Here you will find 7 germanium vacancies, each with its maximum shift of a host atom and defect formation energy. None of these values are measured. They come from PBEsol calculations run in the unnamed code.

```
crystal    crystal structure                                      defect  max. shift of a host atom (Å)  defect formation energy (eV)
Si2GeSnC2              I-4m2                Ge vacancy, cell of 29 atoms                          0.428                        -1.074
Si3Ge4C                  R3m  Ge vacancy (site 4 of 4), cell of 31 atoms                          0.402                         1.642
MgGeSbN                 P3m1                Ge vacancy, cell of 35 atoms                          0.396                         1.697
Si3Ge5Sn2               Imm2  Ge vacancy (site 2 of 3), cell of 29 atoms                          1.619                         1.968
NiPdGe                P4/nmm                Ge vacancy, cell of 23 atoms                          0.066                         2.751
IrGeP                 Pmn2_1                Ge vacancy, cell of 23 atoms                          0.305                         2.896
Ge3N4                  Fd-3m  Ge vacancy (4-fold site), cell of 27 atoms                          0.286                         7.973
```

The largest maximum shift of a host atom here is that of the Ge vacancy in Si3Ge5Sn2, 1.619 Å, and the smallest is that of the Ge vacancy in NiPdGe, 0.066 Å. The maximum shift of a host atom and the defect formation energy mostly move in opposite directions: a larger maximum shift of a host atom usually comes with a lower defect formation energy. The Ge vacancy in Si3Ge5Sn2 and the Ge vacancy in Si3Ge4C go against this tendency. The Ge vacancy in Si3Ge5Sn2 has the larger maximum shift of a host atom of the two (1.619 Å against 0.402 Å), yet its defect formation energy (1.968 eV) is higher than that of the Ge vacancy in Si3Ge4C (1.642 eV). The mean maximum shift of a host atom is 0.816 Å among the 3 crystals that contain silicon and 0.263 Å among the others.

Each defect is neutral. Its energy is for atoms taken from or returned to the pure elements.